**Crystals of space group R-3m: calculated volume per atom, density and formation energy**

The volume per atom, density and formation energy of 12 crystals of space group R-3m were calculated with SevenNet-0+D3(BJ), using SevenNet 0.13.0, and are collected in the table.

| crystal | volume per atom (Å³) | density (g/cm³) | formation energy (eV/atom) |
|---|---|---|---|
| Cs2O | 35.0 | 4.45 | -1.110 |
| Bi2Te3 | 33.5 | 7.94 | -0.252 |
| Sb2Te3 | 31.3 | 6.64 | -0.149 |
| MnBi2Te4 | 30.5 | 7.64 | -0.221 |
| Sb2Se3 | 26.3 | 6.06 | -0.306 |
| Sb2S3 | 23.6 | 4.78 | -0.353 |
| K2Sn2O3 | 21.1 | 4.10 | -1.564 |
| CsNaF2 | 19.3 | 4.17 | -2.636 |
| Y4HfTi3O14 | 12.1 | 5.62 | -3.487 |
| Zr3Hf2O10 | 11.0 | 7.95 | -3.470 |
| MgSiN2 | 8.4 | 4.00 | -1.150 |
| LiAlO2 | 8.0 | 3.42 | -2.874 |

Crystals with a larger volume per atom tend to have a higher formation energy. Comparing Cs2O with MnBi2Te4 gives a counterexample. The volume per atom of Cs2O (35.0 Å³) exceeds that of MnBi2Te4 (30.5 Å³), while the formation energy of Cs2O (-1.110 eV/atom) is lower than that of MnBi2Te4 (-0.221 eV/atom). The volume per atom ranges from 8.0 Å³ for LiAlO2 to 35.0 Å³ for Cs2O. For the 3 crystals that contain tellurium, the volume per atom averages 31.8 Å³. The other crystals average 18.3 Å³.